# A look at volume per atom and maximum atomic spin moment across crystals of space group Cmc2_1

Here are 9 crystals of space group Cmc2_1, and for each one we've got the volume per atom and maximum atomic spin moment, computed with PBE using VASP 6.6.1.

| crystal | volume per atom (Å³) | max. spin moment of an atom (μB) |
|---|---|---|
| Cr6As3P | 14.07 | 2.5 |
| NiO | 10.91 | 1.0 |
| Ti4FeSiB | 13.48 | 0.7 |
| Co3Ru | 11.54 | 1.4 |
| TlNi2Sb | 17.39 | 0.0 |
| VMn5P4 | 12.32 | 2.5 |
| MgMnNi2Cu2 | 13.15 | 3.8 |
| Mn4CrGeC | 11.18 | 3.0 |
| Mn3Rh4Si3 | 13.94 | 3.1 |

MgMnNi2Cu2 has the largest maximum atomic spin moment here, 3.8 μB. At the other end is TlNi2Sb, with 0.0 μB. If you try to line up volume per atom against maximum atomic spin moment here, no pattern really shows up. Keep in mind that volumes from PBE are usually a little larger than measured ones, which makes the densities a little too low. Calculations like these don't tell us whether all of these crystals can actually be made. Some of them exist only on paper.